The table lists 12 point defects in crystals that contain silicon. For each one it gives the maximum shift of a host atom and defect formation energy. All values were calculated with PBE in GPAW.

| crystal | crystal structure | defect | max. shift of a host atom (Å) | defect formation energy (eV) |
|---|---|---|---|---|
| Si11Ge | P3m1 | Ge interstitial, cell of 37 atoms | 1.45 | 2.82 |
| La2SiGe | Amm2 | La vacancy (15-fold site), cell of 31 atoms | 0.15 | 2.66 |
| WSi2 | I4/mmm | F interstitial, cell of 28 atoms | 0.37 | 3.76 |
| Si13Ge3 | Cm | Ge vacancy (site 1 of 3), cell of 31 atoms | 0.41 | 3.39 |
| SiC | P3m1 | Si vacancy (site 5 of 5), cell of 39 atoms | 0.31 | 6.79 |
| SnGeSiC | R3m | Ge-on-Si antisite, −2% biaxial strain in the (0001) plane, cell of 28 atoms | 0.07 | 0.48 |
| Si3Sn | R3m | Sn-on-Si antisite (next to 3 Si and 1 Sn), cell of 28 atoms | 0.17 | -0.63 |
| SiGe | P3m1 | Cu interstitial, cell of 33 atoms | 0.09 | 1.47 |
| Si5Ge5Sn2 | P3m1 | Ge vacancy (site 5 of 5), cell of 35 atoms | 0.46 | 3.00 |
| Si3Ge | P-4m2 | Cu interstitial, cell of 33 atoms | 0.05 | 1.59 |
| Si5SnC6 | P3m1 | Sn-on-Si antisite (site 4 of 5), cell of 48 atoms | 0.21 | 2.63 |
| SiGe4Sn3 | P-43m | Cu interstitial, cell of 33 atoms | 0.11 | 1.45 |

Crystals with a larger maximum shift of a host atom tend to have a higher defect formation energy as well. Not all crystals follow it. The Ge interstitial in Si11Ge has a larger maximum shift of a host atom than the Si vacancy in SiC, 1.45 Å versus 0.31 Å. Its defect formation energy, however, is lower: 2.82 eV versus 6.79 eV. We treat neutral defects only. The energies assume exchange of atoms with the pure elements.